Calculated values of distance to the site's neighbours and substitution energy follow for 7 point defects in crystals that contain antimony. Method: rev-vdW-DF2. Program: CP2K 2026.2.

```
crystal,crystal structure,defect,mean distance to neighbours (Å),substitution energy (eV)
Al4BSbAs4,Cm,"Pb-doped, cell of 30 atoms",2.81,1.959
LiSb,P4/mmm,"Ga-doped, cell of 32 atoms",3.20,1.373
SnBiSbTe4,R3m,"Ge-doped, cell of 28 atoms",3.12,0.342
SnSb2Te4,R-3m,"Ga-doped, cell of 28 atoms",3.11,0.227
LiSn2SbO6,R3,"In-doped, cell of 30 atoms",2.23,0.044
Ca3Ag3SbAs2,P-62m,"Au-doped, cell of 54 atoms",3.19,-0.153
Ge2Sb2Te5,P-3m1,"Y-doped, cell of 36 atoms",3.08,-3.147
```

Pb-doped Al4BSbAs4 has the highest substitution energy in the table, at 1.959 eV. Y-doped Ge2Sb2Te5 has the lowest, at -3.147 eV. The substitution energy does not follow the distance to the site's neighbours in any clear way in this set. For crystals that contain tellurium (3 of them), the average substitution energy is -0.859 eV. For the others it is 0.806 eV. Ga-doped SnSb2Te4 (3.11 Å) and Y-doped Ge2Sb2Te5 (3.08 Å) are close in distance to the site's neighbours. Their substitution energy values, 0.227 eV and -3.147 eV, are well apart. The defect energies assume neutral defects. Atoms added or removed come from or go to the pure elements.